# Change in volume per atom, distance to the site's neighbours and density of states near the Fermi level for a set of point defects in crystals that contain ruthenium

The table below lists the change in volume per atom, distance to the site's neighbours and density of states near the Fermi level of 11 point defects in crystals that contain ruthenium, all calculated with r2SCAN in the unnamed code.

```
crystal,crystal structure,defect,change in volume (%),mean distance to neighbours (Å),DOS within 0.4 eV of the Fermi level (states/eV per atom)
Sr2RuO4,I4/mmm,"Bi-doped, cell of 35 atoms",4.094,2.1034,0.38
Ta6NbCu2Ru5,Pm,"Au-doped, cell of 28 atoms",0.651,2.8959,0.61
YRu3B2,Cmmm,"Zr-doped, −1.6% biaxial strain in the (10-10) plane, cell of 36 atoms",0.088,3.1177,0.59
AlRu,CsCl type,"Ge-doped, cell of 32 atoms",0.005,2.5541,0.67
ThRu2Ge2,I4/mmm,"As-doped, cell of 25 atoms",-0.045,2.4699,0.42
Ru,hcp,4.17% V,-0.104,2.6622,0.80
NbAlRu2,Heusler,"Ge-doped, cell of 32 atoms",-0.175,2.6646,0.31
ZrRuP,Pnma,12.5% Hf,-0.272,2.8531,0.51
CaRu4Sn6,I-42m,"Al-doped, cell of 33 atoms",-0.860,2.6372,0.71
V15Ru,Pm-3m,"Fe-doped, cell of 32 atoms",-0.997,2.5295,1.31
YRu2Si2,I4/mmm,"Hf-doped, cell of 25 atoms",-1.718,3.1829,0.42
```

The change in volume per atom spans from -1.718 % for Hf-doped YRu2Si2 up to 4.094 % for Bi-doped Sr2RuO4. The density of states near the Fermi level does not follow the change in volume per atom in any clear way in this set.